The calculations cover 6 films that contain sulfur. They were run with MS0 in VASP 6.6.1. The table collects the resulting electron affinity, minimum direct gap and ionisation energy. Structure relaxation was done separately, with HSE06.

```
crystal           crystal structure    film  electron affinity (eV)  minimum direct gap (eV)  ionisation energy (eV)
Mg2CdSeS2(010)               Cmc2_1  10.7 Å                     3.3                    3.056                   6.393
YS2(010)                       C2/m   8.5 Å                     2.7                    2.502                   5.232
BeAg2SnS4(100)                  I-4  14.1 Å                     3.7                    1.790                   5.499
InAg2BS4(100)                   I-4  13.9 Å                     3.6                    1.719                   5.308
Ag3AsS4(100)                 Pmn2_1  11.6 Å                     4.3                    1.540                   5.818
Ga4CdSb4S(11-20)                R3m   8.6 Å                     3.9                    1.234                   4.877
```

A larger electron affinity usually means a smaller minimum direct gap in this table. The link is a tendency, not an exact one. Mg2CdSeS2(010) and YS2(010) do not fit the tendency. Mg2CdSeS2(010) has a larger electron affinity (3.3 eV, against 2.7 eV for YS2(010)). Its minimum direct gap is larger all the same (3.056 eV, against 2.502 eV).